Band gap and mean nearest-neighbour distance for crystals that contain sodium

The table lists band gap and mean nearest-neighbour distance for 17 crystals that contain sodium. I calculated all values with PBEsol in GPAW 26.7.0.

```
crystal	structure	band gap (eV)	mean nearest-neighbour distance (Å)
CsNa3	P4/mmm	0.000	3.81
CsNa2P	Heusler	0.926	3.26
NaAu	CsCl type	0.000	2.97
NaAuTe	P6_3/mmc	0.000	2.92
Na2Sb2TeSe3	Pm	0.614	2.90
NaYSeS	Cm	1.899	2.79
Na2Sr2CS	P-6	0.000	2.78
NaInSe2	I4/mcm	1.247	2.77
Na3LiGe4	Pnma	0.931	2.77
K3NaH4	Pm-3m	2.051	2.71
NaLiGa2Te4	P-42c	0.918	2.69
Na2SnCl6	Fm-3m	2.224	2.65
Na4Au2CS	Amm2	0.000	2.44
Na8TiSiO8	P1	3.236	2.00
NaC	I4_1/acd	3.259	1.92
Na2CrO4	Cmcm	2.756	1.84
NaAlH4	I4_1/a	4.336	1.76
```

Where the mean nearest-neighbour distance is larger, the band gap is mostly smaller. Compare NaYSeS and Na4Au2CS. The mean nearest-neighbour distance of NaYSeS is larger (2.79 Å against 2.44 Å), but its band gap, 1.899 eV, is larger than that of Na4Au2CS, 0.000 eV.